Crystals of space group P-3m1: effective hole mass and elastic constant C11

Below are effective hole mass and elastic constant C11 for 7 crystals of space group P-3m1. The values were computed with PBEsol, using the unnamed plane-wave code.

\begin{tabular}{lrr}
\hline
crystal & hole mass (mₑ) & C11 (GPa) \\
\hline
LaLuAl2O6 & 2.0 & 218.3 \\
Cs5RbF6 & 2.6 & 39.8 \\
ScGa2InO6 & 2.2 & 290.7 \\
LaScAl2O6 & 1.7 & 228.1 \\
CaMg2N2 & 0.5 & 221.7 \\
SrPbO2 & 0.7 & 119.8 \\
Sc2Se3 & 0.6 & 94.5 \\
\hline
\end{tabular}

ScGa2InO6 has the highest elastic constant C11 in the table (290.7 GPa), Cs5RbF6 the lowest (39.8 GPa). The data show no clear dependence of effective hole mass on elastic constant C11. LaLuAl2O6 and CaMg2N2 have nearly the same elastic constant C11 (218.3 GPa and 221.7 GPa) but clearly different effective hole masses (2.0 mₑ and 0.5 mₑ).

Not all of these crystals are known to be makeable. Calculations of this kind cannot show this, and some exist only on paper.